The table lists the distance to the site's neighbours, change in volume per atom and gap between filled and empty levels of 10 lead-doped crystals that contain oxygen, which I calculated with PBE in the unnamed code.

```
crystal,crystal structure,defect,mean distance to neighbours (Å),change in volume (%),gap between filled and empty levels (eV)
Li2ZnSeO,P4/mmm,"Pb-doped, cell of 40 atoms",2.43,7.43,0.0
RbScO2,P6_3/mmc,"Pb-doped, −4.5% biaxial strain in the (0001) plane, cell of 32 atoms",2.31,1.00,0.0
MnAl2O4,spinel,"Pb-doped, cell of 28 atoms",2.30,5.83,0.0
BaSrTi2O6,P4mm,"Pb-doped, cell of 40 atoms",2.85,0.98,1.8
NaLiTaNbO6,R3,"Pb-doped, cell of 40 atoms",2.59,5.16,0.0
InCuO2,R-3m,"Pb-doped, cell of 28 atoms",2.41,3.27,0.0
K2Al2Sb2O7,P-3m1,"Pb-doped, cell of 26 atoms",2.12,1.63,0.3
ScPO4,I-4,"Pb-doped, cell of 24 atoms",2.27,-6.28,0.4
Sc3GaO6,R-3,"Pb-doped, cell of 40 atoms",2.32,4.11,0.2
ScAlMgO4,R3m,"Pb-doped, cell of 28 atoms",2.20,6.50,0.0
```

Broadly, the change in volume per atom falls as the gap between filled and empty levels rises across the table, though not in every case. This does not hold for Pb-doped Sc3GaO6 and Pb-doped RbScO2. With 0.2 eV against 0.0 eV, Pb-doped Sc3GaO6 has the larger gap between filled and empty levels, yet its change in volume per atom is larger: 4.11 % against 1.00 %.